Calculated transverse speed of sound, density, shear modulus and longitudinal speed of sound of crystals that contain cobalt

The table below lists transverse speed of sound, density, shear modulus and longitudinal speed of sound for 12 crystals that contain cobalt. All values were calculated at the SevenNet-0 level with SevenNet 0.13.0.

```
crystal      structure  transverse speed of sound (km/s)  density (g/cm³)  shear modulus (GPa)  longitudinal speed of sound (km/s)
BaSrCoNiO5        Pmmm                               2.6              5.8                 38.9                                 5.2
Ti4Ga2Fe5Co       Amm2                               2.6              7.0                 47.4                                 5.5
CoNiSiGe        Pmc2_1                               2.4              7.2                 41.9                                 5.5
Co13Rh3           Cmm2                               2.5              9.8                 59.9                                 5.5
Fe2Co3Ni6Pt         Pm                               2.4             10.2                 56.8                                 5.3
CoPtSiGe        Pmn2_1                               1.8             10.3                 33.0                                 4.3
Fe3Co4Pd4Pt       Pmm2                               2.1             10.7                 49.3                                 4.4
NbCo4W           F-43m                               2.3             11.4                 62.0                                 5.3
NbCo2Pt         P4/mmm                               2.1             12.4                 52.2                                 4.6
CoPdPt            P3m1                               2.2             14.1                 65.8                                 4.2
CoNiW2            Pmmm                               1.5             15.2                 34.1                                 4.4
Co2NiPt3          C2/m                               2.1             15.5                 71.0                                 4.6
```

In general, the density is lower where the transverse speed of sound is higher. The relation is a tendency, not a rule. The tendency does not hold for CoPdPt compared with CoPtSiGe. With a higher transverse speed of sound (2.2 km/s, against 1.8 km/s for CoPtSiGe), CoPdPt has a higher density, 14.1 g/cm³ against 10.3 g/cm³. In this table the density is highest for Co2NiPt3 and lowest for BaSrCoNiO5, with values of 15.5 g/cm³ and 5.8 g/cm³.